# Work function and density of states near the Fermi level, calculated for films that contain aluminium

Calculated with r2SCAN in the unnamed plane-wave code, the work function and density of states near the Fermi level of 12 films that contain aluminium are listed here. Structures come from an earlier relaxation with PBE.

```
crystal            crystal structure                     film  work function (eV)  DOS within 0.2 eV of the Fermi level (states/eV per atom)
Ti3NbAl2C2(11-20)               P3m1                    7.7 Å               3.253                                                      0.608
La2AlGa3Ni2(100)                Cmmm                    4.2 Å               3.448                                                      0.975
SrAl2GaSi(11-20)               P-3m1                    8.4 Å               3.767                                                      0.349
Al2Cu2Pt(001)                      –  13 Å, Cu at the surface               3.786                                                      0.272
HfNbAlC(10-10)                 P-3m1                    8.3 Å               4.008                                                      0.551
Nb2AlC(10-10)               P6_3/mmc                   13.5 Å               4.025                                                      0.515
AlW2N(10-10)                P6_3/mmc                    7.4 Å               4.176                                                      0.556
AlNi(11-20)                        –   8 Å, Al at the surface               4.327                                                      0.549
Al5CoCu(001)                       –  13 Å, Cu at the surface               4.521                                                      0.386
Al2Ni3Sn(11-20)                    –   8 Å, Sn at the surface               4.575                                                      0.682
Al5Cu3Rh2(010)                    Cm                    8.2 Å               4.647                                                      0.358
Al2Fe3Ni5(101)                     –  10 Å, Al at the surface               4.735                                                      0.519
```

At the ends of the work function range stand Ti3NbAl2C2(11-20), with 3.253 eV, and Al2Fe3Ni5(101), with 4.735 eV. Work function and density of states near the Fermi level show no clear relation in this table. Mean work function: 3.762 eV for the 3 crystals that contain niobium, 4.220 eV for the others.